## Table: electron affinity and mean nearest-neighbour distance of films that contain antimony

The table lists the electron affinity and mean nearest-neighbour distance of 9 films that contain antimony, calculated with r2SCAN in VASP 6.6.1.

```
crystal             crystal structure    film  electron affinity (eV)  mean nearest-neighbour distance (Å)
MgSb2O6(100)                 P4_2/mnm   4.7 Å                     6.2                                1.930
B3SbAs2(11-20)                   P3m1   7.0 Å                     4.6                                2.066
Al4SbAsP2(11-20)                  R3m  10.1 Å                     4.5                                2.393
Al4SbAs2P(11-20)                 P3m1   8.2 Å                     3.8                                2.416
Al2SbP(11-20)                     R3m  12.4 Å                     4.2                                2.428
Ga2In2SbAs3(010)                   Cm   8.4 Å                     3.9                                2.528
Al2InSb2As(010)                    Cm   8.7 Å                     3.9                                2.552
GeSb2Te2Se2(10-11)               R-3m  10.6 Å                     4.4                                2.711
Ge2BiSbTe5(010)                    Cm   6.1 Å                     3.7                                2.771
```

There is an inverse tendency: where the electron affinity is larger, the mean nearest-neighbour distance is usually smaller. Compare GeSb2Te2Se2(10-11) and Al4SbAs2P(11-20): the electron affinity is 4.4 eV for GeSb2Te2Se2(10-11) and 3.8 eV for Al4SbAs2P(11-20), so GeSb2Te2Se2(10-11) has the larger electron affinity. Its mean nearest-neighbour distance is nevertheless larger, at 2.711 Å against 2.416 Å. The electron affinity ranges from 3.7 eV for Ge2BiSbTe5(010) to 6.2 eV for MgSb2O6(100).